Point defects in crystals that contain silicon: gap between filled and empty levels and outward shift of the neighbours

Below are the gap between filled and empty levels and outward shift of the neighbours of 20 point defects in crystals that contain silicon. All values come from PBE calculations run in VASP.

```
crystal        crystal structure                                                                                defect  gap between filled and empty levels (eV)  mean outward shift of neighbours (Å)
SiGe5Sn2                    P3m1  Ge vacancy (site 5 of 5), −2.4% biaxial strain in the (0001) plane, cell of 31 atoms                                     0.000                                 −0.54
SiGe2Sn                     P3m1                                            Sn vacancy (site 3 of 3), cell of 35 atoms                                     0.000                                 −0.44
Si4Ge3Sn                      Cm                                  Si vacancy (next to 3 Si and 1 Sn), cell of 31 atoms                                     0.000                                 −0.44
Si3SnO8                       C2                                             O vacancy (site 3 of 4), cell of 23 atoms                                     3.117                                 −0.33
ZrSiO4                     F-43m                                                           O vacancy, cell of 23 atoms                                     3.224                                 −0.30
SiSn                        Imm2                                                          Si vacancy, cell of 31 atoms                                     0.000                                 −0.28
Hf4Si2GeSnO16              P-4m2                                             O vacancy (site 1 of 4), cell of 23 atoms                                     1.507                                 −0.24
Si10GeSn                      Cm                                            Si vacancy (site 2 of 6), cell of 35 atoms                                     0.000                                 −0.23
SiO2                          C2                                             O vacancy (site 5 of 5), cell of 23 atoms                                     5.176                                 −0.19
Si2Ge3Sn                    Imm2                                                   Si-on-Sn antisite, cell of 30 atoms                                     0.126                                 −0.18
Si2GeSn                     Pmm2          Ge-on-Sn antisite, −2.4% biaxial strain in the (001) plane, cell of 32 atoms                                     0.000                                 −0.13
Si3N4                     P6_3/m                                             N vacancy (site 2 of 2), cell of 27 atoms                                     0.000                                 −0.08
SiGe7                       P3m1                                     Si-on-Ge antisite (site 5 of 7), cell of 32 atoms                                     0.000                                 −0.04
CoSi                       P2_13                                                          Co vacancy, cell of 31 atoms                                     0.000                                 −0.03
TiSiO4                     F-43m                                                          Si vacancy, cell of 23 atoms                                     0.000                                 −0.03
SnSiO4                  I4_1/amd                                                   Si-on-Sn antisite, cell of 36 atoms                                     1.505                                 −0.01
SiC                       P6_3mc                                             C vacancy (site 2 of 2), cell of 31 atoms                                     0.000                                  0.00
Si4GeC3                    I-42m                                             C vacancy (site 2 of 2), cell of 31 atoms                                     0.072                                  0.01
OsSi                       P2_13                                                   Os-on-Si antisite, cell of 32 atoms                                     0.000                                  0.08
Si2Ge3SnN8                    Pm                                     Sn-on-Si antisite (site 1 of 2), cell of 28 atoms                                     1.844                                  0.22
```

At 0.22 Å, the outward shift of the neighbours of the Sn-on-Si antisite in Si2Ge3SnN8 is the largest in the set, while the Ge vacancy in SiGe5Sn2 comes lowest with −0.54 Å. As far as this table goes, knowing the outward shift of the neighbours says little about the gap between filled and empty levels. For the rest of the table the mean outward shift of the neighbours is −0.06 Å, whereas the 11 crystals that contain tin average −0.24 Å.